## Crystals that contain scandium compared by formation energy, density and volume per atom

Calculations with PET-OMat-S in UPET supplied the formation energy, density and volume per atom for the 8 crystals that contain scandium listed here. The mean atomic mass in the table is not a result of the calculations. It follows directly from the chemical formula.

```json
[
  {"crystal": "ScAlN2", "structure": "P-6m2", "mean atomic mass (u)": 25.0, "formation energy (eV/atom)": -1.4490, "density (g/cm³)": 3.5, "volume per atom (Å³)": 11.948},
  {"crystal": "ScRuP", "structure": "P-62m", "mean atomic mass (u)": 59.0, "formation energy (eV/atom)": -1.1820, "density (g/cm³)": 6.5, "volume per atom (Å³)": 15.034},
  {"crystal": "Y2ScAl3N6", "structure": "Pmmm", "mean atomic mass (u)": 32.3, "formation energy (eV/atom)": -1.1817, "density (g/cm³)": 4.7, "volume per atom (Å³)": 11.531},
  {"crystal": "Sc2AlInN4", "structure": "Cm", "mean atomic mass (u)": 36.0, "formation energy (eV/atom)": -1.1313, "density (g/cm³)": 5.4, "volume per atom (Å³)": 11.160},
  {"crystal": "ScInN2", "structure": "P2/m", "mean atomic mass (u)": 46.9, "formation energy (eV/atom)": -0.8153, "density (g/cm³)": 6.3, "volume per atom (Å³)": 12.291},
  {"crystal": "ScAu3", "structure": "P6_3/mmc", "mean atomic mass (u)": 159.0, "formation energy (eV/atom)": -0.6057, "density (g/cm³)": 14.2, "volume per atom (Å³)": 18.548},
  {"crystal": "ScTaPd2Sn2", "structure": "R3m", "mean atomic mass (u)": 112.7, "formation energy (eV/atom)": -0.5496, "density (g/cm³)": 8.9, "volume per atom (Å³)": 20.967},
  {"crystal": "ScTaGe4", "structure": "F222", "mean atomic mass (u)": 86.1, "formation energy (eV/atom)": -0.3302, "density (g/cm³)": 8.3, "volume per atom (Å³)": 17.292}
]
```

There is a general tendency for the volume per atom to be larger where the mean atomic mass is higher. One departure from the rule concerns Sc2AlInN4 and ScAlN2. Although Sc2AlInN4 has the higher mean atomic mass (36.0 u, compared with 25.0 u), its volume per atom of 11.160 Å³ is smaller than the 11.948 Å³ of ScAlN2. Among these crystals, ScTaPd2Sn2 has the largest volume per atom, at 20.967 Å³, and Sc2AlInN4 the smallest, at 11.160 Å³.